The table below lists the density, density of states at the Fermi level and mean nearest-neighbour distance of 10 crystals that contain indium. I calculated all values with PBE in VASP.

| crystal | structure | density (g/cm³) | DOS at the Fermi level (states/eV per atom) | mean nearest-neighbour distance (Å) |
|---|---|---|---|---|
| La2In3Sn2Pb | Pmmm | 7.860 | 0.598 | 3.373 |
| InCd | WC type | 7.350 | 0.483 | 3.265 |
| InCd | R-3m | 7.454 | 0.423 | 3.251 |
| InNi2As | Pmn2_1 | 8.252 | 0.371 | 2.443 |
| InSi | rock salt | 5.291 | 0.514 | 2.820 |
| LiMg2Sc3In2 | P-4m2 | 3.971 | 0.814 | 3.029 |
| GaInAsN | Pmm2 | 5.843 | 0.249 | 2.206 |
| InCd | CsCl type | 7.280 | 0.471 | 3.229 |
| MgInPd2 | Heusler | 8.543 | 0.387 | 2.811 |
| GaInCu2Pd2 | P-6m2 | 9.587 | 0.376 | 2.581 |

I see a general tendency for the density of states at the Fermi level to be higher when the mean nearest-neighbour distance is larger. It is a tendency, not a law. The rule does not hold for InCd (WC type) compared with LiMg2Sc3In2. Its mean nearest-neighbour distance is larger (3.265 Å versus 3.029 Å), but its density of states at the Fermi level is lower (0.483 states/eV per atom versus 0.814 states/eV per atom).

These calculations do not show which of the crystals can be made in practice. Some of them exist only on paper.